Crystals that contain indium and their calculated Poisson's ratio, mean nearest-neighbour distance, bulk modulus and transverse speed of sound

Each of the 10 crystals that contain indium in the table was calculated with PET-MAD-S 1.6 using UPET, and the columns give their Poisson's ratio, mean nearest-neighbour distance, bulk modulus and transverse speed of sound.

| crystal | Poisson's ratio | mean nearest-neighbour distance (Å) | bulk modulus (GPa) | transverse speed of sound (km/s) |
|---|---|---|---|---|
| Li2AlInSe4 (I-4) | 0.2887 | 2.46 | 35.8 | 2.1 |
| AlInBiAs (P3m1) | 0.2965 | 2.58 | 49.7 | 2.0 |
| AlIn3Sb2As2 (R3m) | 0.2910 | 2.64 | 50.6 | 2.2 |
| BaIn2AgIr (I4mm) | 0.3417 | 2.88 | 59.8 | 1.5 |
| InBSbAs (P3m1) | 0.2530 | 2.27 | 66.6 | 2.6 |
| YSc2InAs4 (I4/mmm) | 0.2776 | 2.82 | 76.2 | 2.7 |
| Al2In2SeS5 (C2) | 0.3241 | 2.47 | 88.4 | 2.9 |
| InCu3 (Cu3Au type) | 0.3228 | 2.69 | 113.8 | 2.2 |
| In2BAsN2 (Imm2) | 0.3334 | 1.86 | 122.4 | 2.7 |
| ScInN2 (C2/m) | 0.2455 | 2.26 | 193.5 | 4.3 |

As a rule, though not always, a crystal with a higher bulk modulus also has a higher transverse speed of sound. The trend does not hold for BaIn2AgIr and Li2AlInSe4. With 59.8 GPa, BaIn2AgIr has the higher bulk modulus (against 35.8 GPa for Li2AlInSe4), but its transverse speed of sound is lower: 1.5 km/s against 2.1 km/s. The bulk modulus ranges from 35.8 GPa for Li2AlInSe4 to 193.5 GPa for ScInN2.